**Point defects in crystals that contain zinc: maximum atomic spin moment, change in volume per atom and distance to the site's neighbours**

We worked through 11 point defects in crystals that contain zinc in the unnamed plane-wave code, computing the maximum atomic spin moment, change in volume per atom and distance to the site's neighbours of each with PBEsol, and the results went into the table below.

```
crystal	crystal structure	defect	max. spin moment of an atom (μB)	change in volume (%)	mean distance to neighbours (Å)
ZnS	zinc blende	6.25% Rh	1.47	0.10	2.33
ZnO	wurtzite	Co-doped, cell of 48 atoms	2.41	-0.05	1.95
InGaZnO4	R3m	Fe-doped, cell of 49 atoms	3.77	0.19	1.96
ZnCdTe2	Cm	Sb-doped, cell of 32 atoms	0.27	2.22	3.04
Zn4CdTe4Se	Imm2	Sb-doped, cell of 50 atoms	0.30	0.86	2.95
ZnGa2S4	P-42m	P-doped, cell of 28 atoms	0.40	0.62	2.32
MgZnO2	P3m1	11.1% Mn	3.83	0.52	2.03
Zn3CoO4	Pm	Al-doped, cell of 32 atoms	2.18	-0.33	1.80
Zn2CuAs2O8	P-1	6.25% N	0.62	0.19	1.79
MgZn7O8	Amm2	Ag-doped, cell of 32 atoms	0.26	1.67	2.19
ZnAl2O4	spinel	Cu-doped, cell of 56 atoms	0.62	-0.02	1.95
```

Sb-doped ZnCdTe2 stood out with the largest distance to the site's neighbours of the set, 3.04 Å, and Zn2CuAs2O8 with 6.25% N with the smallest distance to the site's neighbours, 1.79 Å. When we lined up change in volume per atom against distance to the site's neighbours, the crystals with a larger change in volume per atom mostly had a larger distance to the site's neighbours too, though not in every case. Take MgZnO2 with 11.1% Mn and ZnS with 6.25% Rh. MgZnO2 with 11.1% Mn had a larger change in volume per atom (0.52 % vs. 0.10 %) but a smaller distance to the site's neighbours (2.03 Å vs. 2.33 Å), which went against the trend. Likewise, when we put Zn2CuAs2O8 with 6.25% N next to Co-doped ZnO, Zn2CuAs2O8 with 6.25% N had the larger change in volume per atom at 0.19 % compared with −0.05 %, but for distance to the site's neighbours it was the other way round from what the trend suggested, with 1.79 Å for Zn2CuAs2O8 with 6.25% N being smaller than 1.95 Å for Co-doped ZnO. Among the 7 crystals that contain oxygen, the average distance to the site's neighbours was 1.95 Å, against 2.66 Å among all the others.